The bulk modulus, volume per atom and formation energy of 11 crystals of four elements were calculated with MACE-MPA-0, using MACE, and are collected in the table.

```json
[
  {"crystal": "Hg4Te2SeS (P2/m)", "bulk modulus (GPa)": 51.68, "volume per atom (Å³)": 26.4, "formation energy (eV/atom)": -0.02},
  {"crystal": "Cu2HgGeS4 (P1)", "bulk modulus (GPa)": 41.62, "volume per atom (Å³)": 20.8, "formation energy (eV/atom)": -0.22},
  {"crystal": "Al3InSb2As2 (Cmm2)", "bulk modulus (GPa)": 55.54, "volume per atom (Å³)": 27.9, "formation energy (eV/atom)": -0.25},
  {"crystal": "Co5PdSi5Ge (Pmm2)", "bulk modulus (GPa)": 152.65, "volume per atom (Å³)": 11.9, "formation energy (eV/atom)": -0.35},
  {"crystal": "Lu2CoRhC2 (Pmmm)", "bulk modulus (GPa)": 141.98, "volume per atom (Å³)": 14.9, "formation energy (eV/atom)": -0.44},
  {"crystal": "YCu2PS2 (I4/mmm)", "bulk modulus (GPa)": 60.89, "volume per atom (Å³)": 20.8, "formation energy (eV/atom)": -0.52},
  {"crystal": "Cr2AlWN4 (P3m1)", "bulk modulus (GPa)": 254.81, "volume per atom (Å³)": 8.9, "formation energy (eV/atom)": -0.55},
  {"crystal": "NaScPBr (R3m)", "bulk modulus (GPa)": 36.13, "volume per atom (Å³)": 24.2, "formation energy (eV/atom)": -1.31},
  {"crystal": "Mg2CdCu3O6 (Cm)", "bulk modulus (GPa)": 106.28, "volume per atom (Å³)": 12.6, "formation energy (eV/atom)": -1.34},
  {"crystal": "Ba2SrPbO (P4/mmm)", "bulk modulus (GPa)": 37.56, "volume per atom (Å³)": 32.1, "formation energy (eV/atom)": -1.43},
  {"crystal": "Ca2GaOsO6 (Fm-3m)", "bulk modulus (GPa)": 164.18, "volume per atom (Å³)": 11.9, "formation energy (eV/atom)": -2.09}
]
```

Crystals with a higher bulk modulus tend to have a smaller volume per atom. The tendency does not hold for Al3InSb2As2 relative to Cu2HgGeS4: with 55.54 GPa against 41.62 GPa, Al3InSb2As2 has the higher bulk modulus, but its volume per atom of 27.9 Å³ is larger than that of Cu2HgGeS4, 20.8 Å³. A mean bulk modulus of 51.40 GPa is found for the 3 crystals that contain sulfur, against 118.64 GPa for the rest.